We calculate change in volume per atom and substitution energy for 9 point defects in crystals that contain aluminium with MACE-MPA-0, using MACE 0.3.16, and list them below.

<table>
<tr><th>crystal</th><th>crystal structure</th><th>defect</th><th>change in volume (%)</th><th>substitution energy (eV)</th></tr>
<tr><td>Al6SbAs5</td><td>P3m1</td><td>Te-doped, cell of 48 atoms</td><td>0.8</td><td>0.377</td></tr>
<tr><td>AlPt2</td><td>Pnma</td><td>Zn-doped, cell of 24 atoms</td><td>0.0</td><td>1.358</td></tr>
<tr><td>GaAl3As4</td><td>Cm</td><td>Mg-doped, cell of 32 atoms</td><td>1.8</td><td>0.148</td></tr>
<tr><td>Al5AsP4</td><td>R3m</td><td>C-doped, cell of 30 atoms</td><td>-3.2</td><td>1.712</td></tr>
<tr><td>AlInBAs3</td><td>P3m1</td><td>Hg-doped, cell of 24 atoms</td><td>-0.5</td><td>0.586</td></tr>
<tr><td>AlGaIn2N4</td><td>I-4</td><td>Si-doped, cell of 32 atoms</td><td>-1.1</td><td>-1.574</td></tr>
<tr><td>ZrAl</td><td>WC type</td><td>V-doped, cell of 36 atoms</td><td>-1.3</td><td>0.901</td></tr>
<tr><td>YScAlInN4</td><td>Cm</td><td>O-doped, cell of 32 atoms</td><td>1.6</td><td>-3.240</td></tr>
<tr><td>MnAlCoSi</td><td>F-43m</td><td>Bi-doped, cell of 32 atoms</td><td>4.7</td><td>4.122</td></tr>
</table>

The table shows no consistent connection between substitution energy and change in volume per atom.